This table covers 9 crystals that contain silicon. For each, it gives the maximum zone-centre phonon frequency without LO shift and volume per atom, calculated with LDA in Quantum ESPRESSO 7.5.

```
crystal,structure,"max. phonon at Γ, no LO shift (cm⁻¹)",volume per atom (Å³)
Hf5SiN8,I-4,811.56,12.405
TiSi4C5,R3m,898.72,10.598
SiGe,zinc blende,411.98,20.751
RuWSi,half-Heusler,322.32,15.749
Co2RuSi,Heusler,268.20,11.222
Cu2HgSiSe4,I-42m,407.76,21.379
SiO2,P4_32_12,1187.41,13.842
SiGeSe2S2,C2,518.39,23.104
SiO2,P3_221,1146.42,12.120
```

No clear trend connects the maximum zone-centre phonon frequency without LO shift with the volume per atom in this set. The largest volume per atom in the table belongs to SiGeSe2S2 (23.104 Å³). The smallest volume per atom belongs to TiSi4C5 (10.598 Å³). LDA usually gives volumes slightly smaller than measured. Densities are therefore slightly too high.